**Computed band gap and effective hole mass for a set of crystals that contain silicon**

For 9 crystals that contain silicon, the band gap and effective hole mass were calculated with PBEsol, using GPAW. The results are given in the table below. The mean atomic mass in the table is not a result of the calculations. It follows directly from the formula.

| crystal | mean atomic mass (u) | band gap (eV) | hole mass (mₑ) |
|---|---|---|---|
| Si2PN3 (P2_1) | 22 | 1.8 | 0.8 |
| ZnSi2GeO6 (R3) | 29 | 3.1 | 1.3 |
| ZrSi2GeN4O2 (P1) | 31 | 3.3 | 1.5 |
| Si5Ge (P2_1/m) | 36 | 0.4 | 0.2 |
| Be2SiGeAsP3 (P1) | 36 | 0.6 | 0.3 |
| HfSiGeSnO8 (P2) | 44 | 2.5 | 2.7 |
| HfSiO4 (I-4m2) | 45 | 4.0 | 5.2 |
| Na4Zn4SiSe2C (I4mm) | 46 | 0.9 | 1.4 |
| SrSi2 (Pnma) | 48 | 0.5 | 0.3 |

In most cases, a larger band gap goes together with a larger effective hole mass. Compare Si2PN3 and Na4Zn4SiSe2C: the band gap is larger for Si2PN3 (1.8 eV as opposed to 0.9 eV), yet the effective hole mass of Si2PN3 is smaller, at 0.8 mₑ against 1.4 mₑ. At the upper end of the effective hole mass values is HfSiO4, with 5.2 mₑ. At the lower end is Si5Ge, with 0.2 mₑ.